Computed Poisson's ratio, density and elastic constant C12 across crystals of space group I4/mmm

We report the Poisson's ratio, density and elastic constant C12 of 11 crystals of space group I4/mmm. The values were obtained from MACE-MPA-0 calculations in MACE.

```json
[
  {"crystal": "AlCu5Hg2", "Poisson's ratio": 0.3871, "density (g/cm³)": 10.6, "C12 (GPa)": 45},
  {"crystal": "V8Au", "Poisson's ratio": 0.3661, "density (g/cm³)": 8.1, "C12 (GPa)": 129},
  {"crystal": "V7Ir", "Poisson's ratio": 0.3552, "density (g/cm³)": 8.4, "C12 (GPa)": 186},
  {"crystal": "CaC2", "Poisson's ratio": 0.3500, "density (g/cm³)": 2.2, "C12 (GPa)": 43},
  {"crystal": "Y2CuO4", "Poisson's ratio": 0.3326, "density (g/cm³)": 5.7, "C12 (GPa)": 148},
  {"crystal": "TaPd3", "Poisson's ratio": 0.3174, "density (g/cm³)": 13.4, "C12 (GPa)": 211},
  {"crystal": "NbP2", "Poisson's ratio": 0.3046, "density (g/cm³)": 6.0, "C12 (GPa)": 184},
  {"crystal": "Zr3HfN4", "Poisson's ratio": 0.2893, "density (g/cm³)": 8.7, "C12 (GPa)": 140},
  {"crystal": "Ni3Ru4", "Poisson's ratio": 0.2806, "density (g/cm³)": 10.7, "C12 (GPa)": 119},
  {"crystal": "Co4Ir", "Poisson's ratio": 0.2761, "density (g/cm³)": 12.1, "C12 (GPa)": 96},
  {"crystal": "TiAl3", "Poisson's ratio": 0.2221, "density (g/cm³)": 3.4, "C12 (GPa)": 118}
]
```

The Poisson's ratio does not follow the density in any clear way here. Across the table, the Poisson's ratio spans from 0.2221 for TiAl3 up to 0.3871 for AlCu5Hg2.